**Work function, maximum atomic spin moment and density of states near the Fermi level of films that contain phosphorus**

Each row of the table is one of 10 films that contain phosphorus, and the columns give its work function, maximum atomic spin moment and density of states near the Fermi level. The numbers were calculated in Quantum ESPRESSO with PBEsol.

| crystal | crystal structure | film | work function (eV) | max. spin moment of an atom (μB) | DOS within 0.2 eV of the Fermi level (states/eV per atom) |
|---|---|---|---|---|---|
| Mn4BP3(100) | – | 10 Å, B at the surface | 5.0 | 1.8 | 0.63 |
| Fe5B3P2(001) | – | 7 Å, P at the surface | 5.0 | 1.4 | 0.63 |
| NbMnP2(10-10) | P-3m1 | 5.6 Å | 4.9 | 2.6 | 0.76 |
| MnP(100) | – | 10 Å, P at the surface | 4.9 | 1.9 | 0.80 |
| Fe2Ni2AsP(11-20) | R-3m | 7.4 Å | 4.7 | 2.3 | 0.64 |
| Mn2CoNiP2(100) | Pmn2_1 | 3.4 Å | 4.7 | 3.0 | 0.70 |
| FeCoP(001) | Pnma | 9.7 Å | 4.6 | 2.0 | 0.75 |
| Mn3P2Te(100) | – | 8 Å, Te at the surface | 4.5 | 2.6 | 0.73 |
| BaMn2SbP(101) | – | 7 Å, Sb at the surface | 4.3 | 2.8 | 0.80 |
| CaCo2P2(100) | I4/mmm | 3.8 Å | 4.1 | 0.0 | 0.90 |

Averaging the work function over the 3 crystals that contain cobalt gives 4.5 eV. The same average over the other crystals gives 4.8 eV. As a rule, the work function is smaller where the density of states near the Fermi level is higher. This is a tendency, not a strict law. Compare MnP(100) with Mn3P2Te(100). Although MnP(100) has the higher density of states near the Fermi level (0.80 states/eV per atom, against 0.73 states/eV per atom), its work function of 4.9 eV is larger than the 4.5 eV of Mn3P2Te(100).